**Calculated minimum direct gap, Debye temperature and longitudinal speed of sound of crystals that contain bismuth**

For this exercise I calculated the minimum direct gap, Debye temperature and longitudinal speed of sound of 11 crystals that contain bismuth with r2SCAN, running GPAW 26.7.0, and collected the results in the table below. Only the mean atomic mass is not a calculated result here. The formula determines it.

```
crystal	structure	minimum direct gap (eV)	elastic Debye temperature (K)	mean atomic mass (u)	longitudinal speed of sound (km/s)
KMgBiH6	P3m1	3.3	185.77	30.94	2.4
NaLi5Bi2	P3m1	1.0	243.19	59.46	3.4
Na3BiSe4	I-43m	0.4	94.56	74.23	2.4
Al2BiAs	P3m1	0.2	275.57	84.47	4.4
Al4Bi2SbAs	P-42m	0.8	265.93	90.32	4.3
CsNa2Bi	Heusler	0.7	138.16	96.97	2.5
ScNiBi	half-Heusler	1.2	324.24	104.21	4.6
Cs2AgBiBr6	Fm-3m	2.7	142.22	106.21	2.8
NbFeBi	half-Heusler	1.5	305.65	119.24	4.8
Si3Bi4	P-43m	0.4	180.62	131.45	3.2
YPdBi	half-Heusler	0.2	246.35	134.77	4.0
```

Averaged over the 3 crystals that contain sodium, the longitudinal speed of sound is 2.8 km/s, against 3.8 km/s for the rest. On the whole, Debye temperature rises with longitudinal speed of sound in this table, though not in every case. Compare Cs2AgBiBr6 with KMgBiH6: with longitudinal speed of sound values of 2.8 km/s and 2.4 km/s, the longitudinal speed of sound of Cs2AgBiBr6 is higher. Its Debye temperature, however, is lower, at 142.22 K against 185.77 K.